# A comparison of lattice parameter b, formation energy and lattice parameter a across crystals of space group Pmm2 that contain silicon

The following table gives calculated values of lattice parameter b, formation energy and lattice parameter a for 7 crystals of space group Pmm2 that contain silicon. All values were obtained with PBEsol in the unnamed code.

| crystal | b (Å) | formation energy (eV/atom) | a (Å) |
|---|---|---|---|
| Ti3TaSi4 | 8.3333 | -0.5233 | 2.87 |
| Ti3WSi4 | 8.1321 | -0.4711 | 2.95 |
| TiTaV2Si4 | 7.9897 | -0.4294 | 2.91 |
| Ti3MoSi4 | 8.1219 | -0.5131 | 2.98 |
| Ti3NbSi4 | 8.3533 | -0.5325 | 2.87 |
| TiTaW2Si4 | 7.7324 | -0.2978 | 2.98 |
| TiTaMo2Si4 | 7.7350 | -0.3954 | 2.98 |

At the extremes of the table are Ti3NbSi4, whose lattice parameter b of 8.3533 Å is the largest lattice parameter b listed, and TiTaW2Si4, whose lattice parameter b of 7.7324 Å is the smallest lattice parameter b. The lattice parameter b and the formation energy move in opposite directions in most cases, though not in every pair of crystals. Ti3WSi4 departs from this tendency. Its lattice parameter b is larger than that of Ti3MoSi4 (8.1321 Å against 8.1219 Å), yet its formation energy is higher (-0.4711 eV/atom against -0.5131 eV/atom). Separating out the 4 crystals that contain tantalum gives a mean lattice parameter b of 7.9476 Å for this group and 8.2024 Å for the others. TiTaW2Si4 and TiTaMo2Si4 have nearly the same lattice parameter b, 7.7324 Å and 7.7350 Å, yet clearly different values of formation energy, -0.2978 eV/atom and -0.3954 eV/atom.